Crystals that contain osmium: minimum optical phonon frequency and elastic constant C12

I calculated the minimum optical phonon frequency and elastic constant C12 of 7 crystals that contain osmium with PET-OMat-S, using UPET, and the table lists the results.

```
crystal             min. optical phonon at Γ (cm⁻¹)  C12 (GPa)
FeOs2Sn (Heusler)                            123.73     182.31
MnGaPtOs (F-43m)                             123.95     177.33
LaOs3Si2 (P6/mmm)                            -55.11     167.15
Sr2FeOsO6 (Fm-3m)                           -101.25      92.06
Mg4OsN4 (P-43m)                              120.93      77.57
Li2IrOsO6 (R3)                               150.32      71.80
Mn6PtOsN2 (P4/mmm)                            74.30      41.88
```

I find no clear connection between minimum optical phonon frequency and elastic constant C12 among these crystals. I find the highest minimum optical phonon frequency for Li2IrOsO6 and the lowest for Sr2FeOsO6, at 150.32 cm⁻¹ and -101.25 cm⁻¹ respectively. The phonon frequencies below follow the usual convention: an imaginary frequency is printed as a negative number. A single negative value is enough to show that this form of the structure is not stable.